We calculated the substitution energy and change in volume per atom of 12 point defects in crystals that contain hafnium with PET-OMat-S+D3(BJ), using UPET. The results are listed below.

| crystal | crystal structure | defect | substitution energy (eV) | change in volume (%) |
|---|---|---|---|---|
| HfSe2 | CdI2 type | Nb-doped, cell of 27 atoms | 2.0 | −1.845 |
| HfPtSe2S2 | Pm | P-doped, cell of 24 atoms | 1.6 | −1.347 |
| Zr2HfS6 | P-3m1 | Ti-doped, cell of 36 atoms | 1.1 | −1.332 |
| HfS2 | CdI2 type | N-doped, cell of 27 atoms | 1.3 | −0.872 |
| Hf3SeS5 | P3m1 | Cl-doped, cell of 36 atoms | −0.4 | −0.585 |
| Ba3HfTi2O9 | Pmm2 | K-doped, cell of 30 atoms | 3.8 | −0.526 |
| ZrHfS4 | P-3m1 | As-doped, +1.5% biaxial strain in the (0001) plane, cell of 24 atoms | 3.0 | 0.148 |
| HfTiPb2O6 | P4mm | Al-doped, cell of 40 atoms | −1.4 | 0.149 |
| ZrHfSnSe6 | P3m1 | Bi-doped, cell of 36 atoms | 2.7 | 0.599 |
| HfSnS4 | P-3m1 | In-doped, cell of 24 atoms | 0.7 | 0.650 |
| Mg2HfGeO6 | R3 | Bi-doped, cell of 40 atoms | 8.0 | 1.417 |
| ZrHfTi2O8 | P2 | Nb-doped, cell of 24 atoms | 2.0 | 2.473 |

No clear trend links the change in volume per atom to the substitution energy across these crystals. Bi-doped Mg2HfGeO6 has the highest substitution energy in the table, 8.0 eV, and Al-doped HfTiPb2O6 has the lowest substitution energy, −1.4 eV.